For 15 crystals of two elements, the table gives the minimum direct gaps. These are calculated values, obtained with r2SCAN in VASP. All calculations start from structures relaxed with PBEsol. Note that the mean atomic mass comes from the formula alone, not from the calculations.

```json
[
  {"crystal": "BeO", "structure": "wurtzite", "minimum direct gap (eV)": 8.507, "mean atomic mass (u)": 13},
  {"crystal": "Si3N4", "structure": "P6_3/m", "minimum direct gap (eV)": 5.179, "mean atomic mass (u)": 20},
  {"crystal": "La2O3", "structure": "P-3m1", "minimum direct gap (eV)": 4.359, "mean atomic mass (u)": 65},
  {"crystal": "ZrO2", "structure": "fluorite", "minimum direct gap (eV)": 4.357, "mean atomic mass (u)": 41},
  {"crystal": "CaH2", "structure": "fluorite", "minimum direct gap (eV)": 3.467, "mean atomic mass (u)": 14},
  {"crystal": "TeO2", "structure": "P2_12_12_1", "minimum direct gap (eV)": 3.437, "mean atomic mass (u)": 53},
  {"crystal": "Na2S", "structure": "antifluorite", "minimum direct gap (eV)": 3.129, "mean atomic mass (u)": 26},
  {"crystal": "Si4Ge", "structure": "R3m", "minimum direct gap (eV)": 1.619, "mean atomic mass (u)": 37},
  {"crystal": "Nb2O5", "structure": "I4/mmm", "minimum direct gap (eV)": 1.410, "mean atomic mass (u)": 38},
  {"crystal": "SnS", "structure": "Cmcm", "minimum direct gap (eV)": 1.038, "mean atomic mass (u)": 75},
  {"crystal": "Cr2S3", "structure": "R-3", "minimum direct gap (eV)": 0.693, "mean atomic mass (u)": 40},
  {"crystal": "Si5Sn", "structure": "P3m1", "minimum direct gap (eV)": 0.671, "mean atomic mass (u)": 43},
  {"crystal": "HfS2", "structure": "rutile", "minimum direct gap (eV)": 0.629, "mean atomic mass (u)": 81},
  {"crystal": "Cd3P2", "structure": "P4_2/nmc", "minimum direct gap (eV)": 0.428, "mean atomic mass (u)": 80},
  {"crystal": "Ru2Pb3", "structure": "P-4c2", "minimum direct gap (eV)": 0.248, "mean atomic mass (u)": 165}
]
```

The minimum direct gap is largest for BeO, with 8.507 eV, and smallest for Ru2Pb3, with 0.248 eV. In general, crystals with a higher mean atomic mass have a smaller minimum direct gap, although the relation is only approximate. The trend does not hold for La2O3 and Si4Ge. With 65 u against 37 u, La2O3 has the higher mean atomic mass, and still its minimum direct gap, at 4.359 eV, is larger than that of Si4Ge, at 1.619 eV.